### Results for crystals that contain niobium: elastic constant C13, Debye temperature and volume per atom

Each of the 12 crystals that contain niobium below was calculated with PBEsol in the unnamed code, and the table gives the resulting elastic constant C13, Debye temperature and volume per atom.

| crystal | C13 (GPa) | elastic Debye temperature (K) | volume per atom (Å³) |
|---|---|---|---|
| NbVN2 (P3m1) | 208.77 | 383.4 | 11.604 |
| TaNbC2 (P-6) | 208.70 | 422.0 | 11.930 |
| NbMoN2 (P6_3/mmc) | 202.06 | 807.1 | 10.222 |
| HfNb2WN4 (P-6m2) | 191.83 | 591.5 | 10.528 |
| TaNbN (P4/nmm) | 188.21 | 438.4 | 12.853 |
| Ti2NbRu3 (P4/mmm) | 175.45 | 448.6 | 14.551 |
| TiNbCo6 (P-6m2) | 145.91 | 544.9 | 11.295 |
| NbGaO4 (I-4m2) | 142.53 | 445.8 | 12.157 |
| TiNbB (P3m1) | 78.48 | 459.7 | 14.042 |
| TiNbPC (P4/mmm) | 70.35 | 664.7 | 12.939 |
| Li2NbBiO6 (P4/m) | 43.71 | 518.9 | 12.020 |
| NaLiNb2O6 (R3) | 25.62 | 433.5 | 11.912 |

The Debye temperatures do not follow the elastic constants C13 in any clear way in these data. The highest Debye temperature in the set belongs to NbMoN2 at 807.1 K, the lowest to NbVN2 at 383.4 K.